Here we summarize PBE+D3 calculations in CP2K 2026.2 of the maximum zone-centre phonon frequency without LO shift, density and elastic constant C11 for 7 crystals of space group R-3m. The mean atomic mass is not a result of the calculations. It follows directly from the formula.

| crystal | max. phonon at Γ, no LO shift (cm⁻¹) | density (g/cm³) | C11 (GPa) | mean atomic mass (u) |
|---|---|---|---|---|
| LiSbSe2 | 253.38 | 5.150 | 90 | 71.66 |
| Al2TeSe2 | 352.33 | 4.773 | 116 | 67.90 |
| Sr2Zn4InTl | 151.33 | 6.740 | 54 | 94.50 |
| Bi2Se3 | 177.89 | 7.475 | 84 | 130.97 |
| P2Se3 | 362.81 | 4.694 | 127 | 59.77 |
| Sb2Se3 | 205.54 | 5.835 | 90 | 96.09 |
| LiSbS2 | 294.23 | 3.937 | 102 | 48.21 |

In this table, P2Se3 has the highest elastic constant C11, at 127 GPa, and Sr2Zn4InTl the lowest, at 54 GPa. The maximum zone-centre phonon frequency without LO shift and the elastic constant C11 tend to move in the same direction here, so crystals with a higher maximum zone-centre phonon frequency without LO shift generally have a higher elastic constant C11.